## Minimum direct gaps in a set of crystals that contain germanium

The table below gives the minimum direct gaps of 12 crystals that contain germanium, calculated with PBE in GPAW. Prior to these calculations, all structures had been relaxed using rev-vdW-DF2. The column for mean atomic mass follows from each formula alone and is independent of the calculations.

| crystal | minimum direct gap (eV) | mean atomic mass (u) |
|---|---|---|
| GeBiSbTe4 (Pm) | 0.33 | 130.54 |
| GeSnSb4Te8 (C2/m) | 0.16 | 121.37 |
| Sc4GeTe7 (P-3m1) | 1.02 | 95.47 |
| Ge2Sn2TeSe3 (Pm) | 0.56 | 93.40 |
| Ge4Te2SeS (Pm) | 0.50 | 82.09 |
| GePbO2 (Cmc2_1) | 1.75 | 77.96 |
| GePbO2 (P4/nmm) | 1.56 | 77.96 |
| GePbS3 (P2_1/c) | 1.79 | 75.20 |
| Lu2Ge2O5 (P-3m1) | 0.86 | 63.91 |
| GeSnO2 (P4/nmm) | 1.97 | 55.83 |
| GeO (Pmn2_1) | 1.88 | 44.31 |
| GeF2 (P2_12_12_1) | 4.38 | 36.88 |

The largest minimum direct gap in the table belongs to GeF2 (4.38 eV). The smallest minimum direct gap belongs to GeSnSb4Te8 (0.16 eV). Taken as a whole, the table suggests that a lower mean atomic mass usually accompanies a larger minimum direct gap. An exception is GePbO2 (Cmc2_1) compared with Lu2Ge2O5: although the minimum direct gap of GePbO2 (Cmc2_1) is larger (1.75 eV against 0.86 eV), its mean atomic mass is higher (77.96 u against 63.91 u). The comparison of Sc4GeTe7 with Ge4Te2SeS gives a further counter-example. The minimum direct gap of Sc4GeTe7 is larger (1.02 eV versus 0.50 eV), yet its mean atomic mass is higher, at 95.47 u as opposed to 82.09 u. Among the crystals that contain tellurium, 5 in all, the mean minimum direct gap comes to 0.51 eV, whereas the other entries give a mean of 2.03 eV.